## The volume per atom and minimum direct gap of crystals that contain zinc

The following table summarises the volume per atom and minimum direct gap obtained so far for 9 crystals that contain zinc. Every value comes from a calculation with PBE0+SOC, run in the unnamed plane-wave code.

| crystal | structure | volume per atom (Å³) | minimum direct gap (eV) |
|---|---|---|---|
| ZrTiZn2O6 | R3 | 10.9 | 5.8 |
| HfTiZn2O6 | R3 | 10.8 | 5.8 |
| TiZn2GeO6 | R3 | 9.8 | 5.6 |
| TiZn2SnO6 | R3 | 10.7 | 5.5 |
| Zn3Be2SeS4 | I-4m2 | 18.1 | 4.5 |
| TiZn2PbO6 | R3 | 11.1 | 4.3 |
| Mg2Zn3SeS4 | I-4m2 | 21.6 | 4.1 |
| Zn3Cd2SeS4 | I-4m2 | 22.6 | 2.9 |
| Zn3Hg2SeS4 | I-4m2 | 22.6 | 1.9 |

Looking across the table, the minimum direct gap and the volume per atom mostly move in opposite directions, so that a larger minimum direct gap usually comes with a smaller volume per atom. This tendency does not hold everywhere. ZrTiZn2O6 has a larger minimum direct gap than TiZn2SnO6 (5.8 eV against 5.5 eV), yet its volume per atom of 10.9 Å³ is larger than the 10.7 Å³ of TiZn2SnO6. Taking the mean volume per atom separately, we obtain 21.2 Å³ for the 4 crystals that contain sulfur and 10.7 Å³ for all others. The values TiZn2GeO6 9.8 Å³, TiZn2SnO6 10.7 Å³, TiZn2PbO6 11.1 Å³ show the volume per atom rising with every step down the group of the one element that changes.